**Electron affinity and band gap across films with (110) faces**

Below are the electron affinity and band gap of 6 films with (110) faces, all computed with WC using GPAW 26.7.0. All crystal structures had been relaxed with another method, PBEsol, before these runs.

| crystal | crystal structure | film | electron affinity (eV) | band gap (eV) |
|---|---|---|---|---|
| NaCl(110) | rock salt | 7.9 Å | 1.953 | 4.4 |
| Pb2SeS(110) | P4/mmm | 6.0 Å | 3.081 | 1.3 |
| SiGe(110) | zinc blende | 7.9 Å, H-capped | 3.230 | 1.2 |
| InP(110) | zinc blende | 14.5 Å | 4.180 | 1.0 |
| InSb(110) | zinc blende | 11.5 Å | 3.835 | 0.6 |
| Hg2SeS(110) | – | 9 Å, S at the surface | 4.940 | 0.6 |

On the whole, the band gap is smaller where the electron affinity is larger. InP(110) goes against this: its electron affinity is larger than that of InSb(110) (4.180 eV against 3.835 eV), yet its band gap is larger (1.0 eV against 0.6 eV).